Computed Poisson's ratio, bulk modulus and Young's modulus of crystals of space group Pn-3m

Calculations with PET-OMAD-S, performed in UPET, yield the Poisson's ratio, bulk modulus and Young's modulus of the 13 crystals of space group Pn-3m listed below. No calculation enters the mean atomic mass, which is given by the formula of each crystal.

| crystal | mean atomic mass (u) | Poisson's ratio | bulk modulus (GPa) | Young's modulus (GPa) |
|---|---|---|---|---|
| Ni2SiGe3 | 60.56 | 0.367 | 120 | 95.24 |
| Al3GaAu2 | 90.77 | 0.366 | 97 | 78.32 |
| Ca3MgGe2 | 48.30 | 0.279 | 37 | 49.04 |
| Ga3CdPt2 | 118.62 | 0.432 | 115 | 46.80 |
| Na2O | 20.66 | 0.273 | 34 | 45.76 |
| NaLi3S2 | 17.99 | 0.316 | 36 | 40.30 |
| GaCd3Pt2 | 132.85 | 0.445 | 100 | 33.10 |
| KNa3O2 | 23.34 | 0.393 | 43 | 27.49 |
| NaLi3Te2 | 49.84 | 0.337 | 27 | 26.58 |
| Na2Se | 41.65 | 0.166 | 12 | 23.52 |
| Na3LiTe2 | 55.19 | 0.323 | 21 | 22.18 |
| Au2Se | 157.64 | 0.450 | 70 | 21.03 |
| Cu2O | 47.70 | 0.484 | 124 | 11.63 |

The Poisson's ratio and the bulk modulus tend to rise together across the table. Of Au2Se and Ni2SiGe3, it is Au2Se that has the higher Poisson's ratio (0.450, against 0.367 for Ni2SiGe3). Its bulk modulus, however, is lower: 70 GPa against 120 GPa. The Poisson's ratio ranges from 0.166 for Na2Se to 0.484 for Cu2O. The mean Poisson's ratio is 0.301 over the 6 crystals that contain sodium and 0.403 over the remaining ones.